None of the values in this table are measured. The maximum atomic spin moment, ionisation energy and electron affinity of these 13 single layers come from PBEsol calculations carried out in VASP.

| crystal | max. spin moment of an atom (μB) | ionisation energy (eV) | electron affinity (eV) |
|---|---|---|---|
| NiI2O8 | 1.426 | 7.9 | 7.196 |
| CdNi2Cl6 | 1.418 | 6.6 | 5.463 |
| CrBr2Cl | 2.875 | 6.2 | 4.628 |
| CdNi2Br6 | 1.340 | 6.0 | 5.218 |
| MnNi2Cl6 | 4.406 | 6.0 | 5.495 |
| Na2ReI6 | 2.277 | 6.0 | 5.176 |
| MnBr2 | 4.405 | 5.8 | 4.510 |
| VCrCl6 | 2.862 | 5.8 | 5.754 |
| NiBr2 | 1.334 | 5.7 | 5.166 |
| Mo3Se2S4 | 0.762 | 5.7 | 3.965 |
| MnBi2Se4 | 4.233 | 5.1 | 4.589 |
| MnGeP2Se6 | 4.147 | 5.0 | 4.443 |
| CrSiTe3 | 3.005 | 4.9 | 4.568 |

If we sort the table by ionisation energy, NiI2O8 comes out on top with 7.9 eV and CrSiTe3 at the bottom with 4.9 eV. In most cases, going to a crystal with a larger electron affinity also brings a higher ionisation energy.

VCrCl6 and CrBr2Cl run against this: VCrCl6 has the larger electron affinity (5.754 eV against 4.628 eV), yet its ionisation energy is lower (5.8 eV against 6.2 eV). With 4.628 eV and 4.568 eV, CrBr2Cl and CrSiTe3 are almost equal in electron affinity, yet the ionisation energy is 6.2 eV for CrBr2Cl and 4.9 eV for CrSiTe3.